For 9 crystals with the antifluorite structure we calculated the lattice parameter a, maximum zone-centre phonon frequency without LO shift and minimum optical phonon frequency with optB86b-vdW, using VASP. The results are collected in the table below.

```
crystal,a (Å),"max. phonon at Γ, no LO shift (cm⁻¹)",min. optical phonon at Γ (cm⁻¹)
In2Sn,7.1903,103,88.7
Mg2Sn,6.7809,214,188.6
Li2Sn,6.5477,276,274.7
Pd2Si,5.6985,316,186.4
Ir2P,5.5783,322,180.0
Pt2Si,5.7199,324,157.7
Ru2P,5.5283,361,200.9
Ni2Si,5.2913,393,240.7
Co2P,5.1316,409,304.4
```

Sorting by lattice parameter a and by maximum zone-centre phonon frequency without LO shift gives broadly opposite orders, since crystals with a larger lattice parameter a tend to have a lower maximum zone-centre phonon frequency without LO shift. When Pt2Si and Pd2Si are compared, the tendency is reversed: Pt2Si has the larger lattice parameter a, 5.7199 Å against 5.6985 Å, yet its maximum zone-centre phonon frequency without LO shift is higher, 324 cm⁻¹ against 316 cm⁻¹. Averaged over the 3 crystals that contain tin, the lattice parameter a is 6.8396 Å, compared with 5.4913 Å for the remaining crystals. The series Ni2Si 5.2913 Å, Pd2Si 5.6985 Å, Pt2Si 5.7199 Å replaces a single element by the next one down its group, and each replacement raises the lattice parameter a.